**Table of effective hole mass and band gap: crystals of three elements**

The table collects calculated effective hole mass and band gap for 6 crystals of three elements. The method was rMS-RPBEl, and the program VASP 6.6.1. The geometries were not relaxed with the method used here but beforehand with r2SCAN. The column for mean atomic mass is included for comparison. It is fixed by the formula rather than obtained from the calculations.

| crystal | hole mass (mₑ) | mean atomic mass (u) | band gap (eV) |
|---|---|---|---|
| LaNiBi (half-Heusler) | 0.1 | 135.5 | 0.45 |
| AlGa4As5 (R3m) | 0.1 | 68.0 | 0.88 |
| AlGa4P5 (R3m) | 0.3 | 46.1 | 1.82 |
| Al6As5N (P31m) | 0.3 | 45.9 | 1.17 |
| Al3As2N (Cmc2_1) | 0.5 | 40.8 | 1.83 |
| AlGa4N5 (R3m) | 0.4 | 37.6 | 2.13 |

On the whole, the effective hole mass is larger where the band gap is larger, though the tendency is not without exceptions. Not every pair fits, however. For AlGa4N5 and Al3As2N the band gap is 2.13 eV and 1.83 eV, and the effective hole mass is 0.4 mₑ and 0.5 mₑ, so the larger band gap here goes with the smaller effective hole mass.